# A comparison of density and volume per atom for crystals that contain cobalt

Using PET-MAD-S 1.6 in UPET, the density and volume per atom were calculated for 10 crystals that contain cobalt, and these values make up the table below.

```
crystal	density (g/cm³)	volume per atom (Å³)
CoPdO2 (R-3m)	8.0	10.242
CoRuSi2 (P4mm)	7.5	11.977
Co2AsP (Pmc2_1)	7.6	12.182
CoSi2 (fluorite)	5.1	12.471
Co2NiSi6 (P-3m1)	5.1	12.597
CoNiIrSi6 (I4mm)	6.5	13.574
Co2NiMo2Si4 (P3m1)	6.5	13.602
CoGe2 (Cmce)	8.1	14.034
Zr3CoNi2Si3 (P3m1)	5.9	16.570
YHfCoNi (Pmc2_1)	9.1	17.581
```

In this table, the volume per atom and the density do not seem to be related in any clear way. Since density is simply the mean atomic mass divided by the volume per atom, it follows directly from these two quantities. For a mass in u and a volume in Å³, the conversion to g/cm³ requires a factor of 1.6605. Taking only the 6 crystals that contain silicon, the mean density is 6.1 g/cm³, while for the remaining crystals it is 8.2 g/cm³.